### Results for crystals of space group P3m1 that contain carbon: longitudinal speed of sound, bulk modulus and transverse speed of sound

Below are 7 crystals of space group P3m1 that contain carbon. For each, the longitudinal speed of sound, bulk modulus and transverse speed of sound were calculated with PET-MAD-S 1.6, using UPET.

```
crystal      longitudinal speed of sound (km/s)  bulk modulus (GPa)  transverse speed of sound (km/s)
HfNbCN                                      6.8              272.38                              3.96
NbVCN                                       8.3              266.99                              4.90
NbVBC                                       8.6              255.34                              5.17
Si9GePb2C12                                 8.6              195.49                              5.27
Nb3Al2WC2                                   6.7              187.39                              4.00
Ru2Mo2As3C                                  5.3              166.58                              2.73
Ge2Pb5C3                                    3.3               56.71                              1.72
```

A trend is visible. Crystals with a higher longitudinal speed of sound mostly show a higher bulk modulus. Compare Si9GePb2C12 and HfNbCN. The longitudinal speed of sound of Si9GePb2C12 is higher, at 8.6 km/s against 6.8 km/s. Yet its bulk modulus is lower: 195.49 GPa against 272.38 GPa. The 4 crystals that contain niobium have a mean bulk modulus of 245.53 GPa. For the others, the mean is 139.59 GPa.